Computed lattice parameter a, degree of spin polarisation near the Fermi level and density of crystals of space group Pmma

Listed here are 6 crystals of space group Pmma, each with its lattice parameter a, degree of spin polarisation near the Fermi level and density as calculated in GPAW at the PBEsol level.

```
crystal	a (Å)	degree of spin polarisation (%)	density (g/cm³)
MnCrTe2	5.82	9.1	7.2
TiCu	4.39	2.2	6.7
CoPt	4.26	59.8	16.2
CoPd	4.23	75.2	10.8
FeNi	4.07	52.7	8.7
Fe3Co	3.97	13.8	8.5
```

CoPd shows the highest degree of spin polarisation near the Fermi level in this set, 75.2 %, and TiCu the lowest, 2.2 %. Sorting the table by density shows the degree of spin polarisation near the Fermi level mostly rising with it, so crystals with a higher density usually have a higher degree of spin polarisation near the Fermi level. One exception to this is CoPt, which has a higher density than CoPd (16.2 g/cm³ against 10.8 g/cm³), yet its degree of spin polarisation near the Fermi level of 59.8 % is lower than the 75.2 % of CoPd.